**Crystals of space group P-3m1: band gaps**

We calculated the band gaps of 13 crystals of space group P-3m1 with SCAN, using GPAW, and collected the results in the table below. All structures had been relaxed with PBEsol before these calculations. The mean atomic mass is set by the formula alone, not by the calculations.

| crystal | mean atomic mass (u) | band gap (eV) |
|---|---|---|
| CdPb2SeS2 | 111.7 | 0.8 |
| Cs2PdC2 | 79.3 | 1.8 |
| Li2CuI3 | 76.4 | 2.0 |
| TaNbC2 | 74.5 | 0.0 |
| Mg3Sb2 | 63.3 | 0.5 |
| AlWN2 | 59.7 | 0.0 |
| Cu3P | 55.4 | 0.0 |
| LaYO3 | 55.2 | 4.1 |
| Y2O3 | 45.2 | 4.7 |
| Si2Ge | 42.9 | 0.8 |
| AlMoN2 | 37.7 | 0.0 |
| Na2ScInO4 | 33.7 | 1.7 |
| Li2ScInO4 | 29.7 | 2.8 |

Crystals that contain oxygen (4 of them) average 3.3 eV in band gap, against 0.7 eV for the remainder. Sorting by band gap leaves the mean atomic mass scattered without a visible pattern.